## Computed band gap and mean nearest-neighbour distance for crystals of space group I-4m2 that contain selenium

The table below lists the band gap and mean nearest-neighbour distance of 10 crystals of space group I-4m2 that contain selenium, calculated with PBEsol in Quantum ESPRESSO 7.5. The mean atomic mass is not a calculated result but follows directly from the chemical formula.

| crystal | band gap (eV) | mean nearest-neighbour distance (Å) | mean atomic mass (u) |
|---|---|---|---|
| GeSb2Se4 | 0.000 | 2.7899 | 90.3 |
| Hg5Te3Se2 | 0.000 | 2.7382 | 154.4 |
| Cd5Te3Se2 | 0.411 | 2.7208 | 110.3 |
| Cd3Hg2Se5 | 0.000 | 2.6427 | 113.3 |
| ZrTiSe4 | 0.000 | 2.5568 | 75.8 |
| ZnCd2Se3 | 0.594 | 2.5461 | 87.9 |
| Zn5Te3Se2 | 0.966 | 2.5286 | 86.8 |
| ZnHg2SeS2 | 0.000 | 2.4652 | 101.6 |
| ZnCd2SeS2 | 0.918 | 2.4551 | 72.2 |
| Al2CuAsSe2 | 0.655 | 2.4114 | 58.4 |

Among these crystals, GeSb2Se4 shows the largest mean nearest-neighbour distance (2.7899 Å), while Al2CuAsSe2 shows the smallest (2.4114 Å). As a rule, though with some exceptions, the mean nearest-neighbour distance is larger for crystals whose mean atomic mass is higher. The tendency does not hold for Cd3Hg2Se5 and GeSb2Se4: Cd3Hg2Se5 has the higher mean atomic mass of the two, 113.3 u against 90.3 u, but its mean nearest-neighbour distance, 2.6427 Å, is smaller than that of GeSb2Se4, 2.7899 Å.